# A table of Poisson's ratio, elastic constant C12 and lattice parameter a for crystals of space group P2_13

Each row is one of 8 crystals of space group P2_13, and the columns give its Poisson's ratio, elastic constant C12 and lattice parameter a as calculated with r2SCAN using the unnamed plane-wave code.

```
crystal,Poisson's ratio,C12 (GPa),a (Å)
CoSi,0.27,160,4.383
RuSi,0.28,171,4.705
HfSO,0.31,109,5.681
ZrSO,0.32,106,5.723
RhSi,0.33,188,4.682
ZrTeO,0.34,96,6.078
OsPb,0.36,123,5.345
SnSO,0.41,101,5.729
```

Start with the extremes: the lattice parameter a is largest for ZrTeO, at 6.078 Å, and smallest for CoSi, at 4.383 Å. As a rule, the larger the lattice parameter a, the lower the elastic constant C12, though not without exceptions. An exception is RuSi: its lattice parameter a is larger than that of CoSi (4.705 Å against 4.383 Å), yet its elastic constant C12 is higher (171 GPa against 160 GPa). Take the 3 crystals that contain silicon. Their mean lattice parameter a is 4.590 Å, against 5.711 Å for the others.